### Crystals of space group P3m1 that contain phosphorus: calculated density and lattice parameter a

The density and lattice parameter a shown here for 9 crystals of space group P3m1 that contain phosphorus were obtained by calculation, with optB88-vdW as the method and VASP 6.6.1 as the program. The mean atomic mass is not a calculated result. It follows directly from the formula.

```
crystal,density (g/cm³),mean atomic mass (u),a (Å)
GaB2As2P,4.66,45.4,3.546
Ga2PN,4.77,46.1,3.546
SnPBr,4.66,76.5,3.939
Al2InAsP2,3.61,50.9,4.044
Ga2InAs2P,4.90,72.5,4.102
Al2SbP,3.41,51.7,4.124
GaIn2As2P,5.02,80.0,4.213
Cd2PCl,4.26,72.8,4.353
Hg2PCl,6.63,116.9,4.357
```

The mean atomic mass and the lattice parameter a tend to move together. A higher mean atomic mass usually comes with a larger lattice parameter a, but not in every case. One exception is SnPBr compared with Al2SbP. Although the mean atomic mass of SnPBr is higher, at 76.5 u against 51.7 u, its lattice parameter a of 3.939 Å is smaller than the 4.124 Å of Al2SbP. If we separate out the 4 crystals that contain gallium, their mean lattice parameter a is 3.852 Å, against 4.163 Å for the rest.